Calculations with vdW-DF, carried out in SIESTA, give the effective electron mass and density of the 14 crystals of four elements listed below.

| crystal | structure | electron mass (mₑ) | density (g/cm³) |
|---|---|---|---|
| Mg6ZnCdO8 | C2/m | 0.329 | 4.41 |
| CsK3I2Br2 | I4/mmm | 0.369 | 3.03 |
| NaLiI6O16 | P-4 | 1.098 | 4.39 |
| Hf2SnPbO6 | Amm2 | 0.365 | 8.61 |
| CaHf2SnO6 | Amm2 | 0.882 | 6.91 |
| SiGeSnO6 | P1 | 0.493 | 3.92 |
| CaVAsO6 | Cm | 5.162 | 3.21 |
| YSc3AlN5 | Cm | 0.303 | 4.44 |
| Sc3AlGaN5 | Cm | 0.426 | 4.56 |
| Li2TaNbO6 | R-3 | 0.637 | 5.71 |
| ZrHfSn2O8 | P222 | 0.467 | 7.26 |
| Na2LiAg2F5 | Imm2 | 0.540 | 4.24 |
| Sc3AlInN5 | Cm | 0.528 | 4.95 |
| Zr2HfSnO8 | P-42m | 0.931 | 7.11 |

Among these crystals, the largest effective electron mass belongs to CaVAsO6 (5.162 mₑ) and the smallest effective electron mass to YSc3AlN5 (0.303 mₑ). Judging from these values, effective electron mass and density are not related in any evident manner. Close in effective electron mass (0.369 mₑ and 0.365 mₑ), the crystals CsK3I2Br2 and Hf2SnPbO6 are far apart in density, at 3.03 g/cm³ and 8.61 g/cm³.